Crystals of four elements: formation energies

VASP 6.6.1 was used with r2SCAN to calculate formation energies. The calculations cover 8 crystals of four elements. The table below gives the results. Unlike the other values, the mean atomic mass requires no calculation. The formula determines it.

| crystal | structure | mean atomic mass (u) | formation energy (eV/atom) |
|---|---|---|---|
| Ca2GaOsO6 | Fm-3m | 44 | -2.212 |
| Si2Sb3AsO14 | P3 | 36 | -1.686 |
| MgCdPb2O4 | Pm | 77 | -1.567 |
| Mg3Zn3TeS5 | P3m1 | 46 | -1.202 |
| CsKMgSe2 | P-4m2 | 71 | -1.020 |
| ZrHf3In4N8 | I4mm | 75 | -0.891 |
| ZnSbAsO | P4/nmm | 70 | -0.525 |
| AlGa2In3Sb6 | P1 | 103 | -0.222 |

- The mean atomic mass and the formation energy mostly rise together. Where the mean atomic mass is higher, the formation energy is usually higher too.
- MgCdPb2O4 and ZnSbAsO are an example of an exception. Although the mean atomic mass of MgCdPb2O4 is higher, at 77 u against 70 u, its formation energy is lower, at -1.567 eV/atom against -0.525 eV/atom.
- The formation energy ranges from -2.212 eV/atom for Ca2GaOsO6 to -0.222 eV/atom for AlGa2In3Sb6.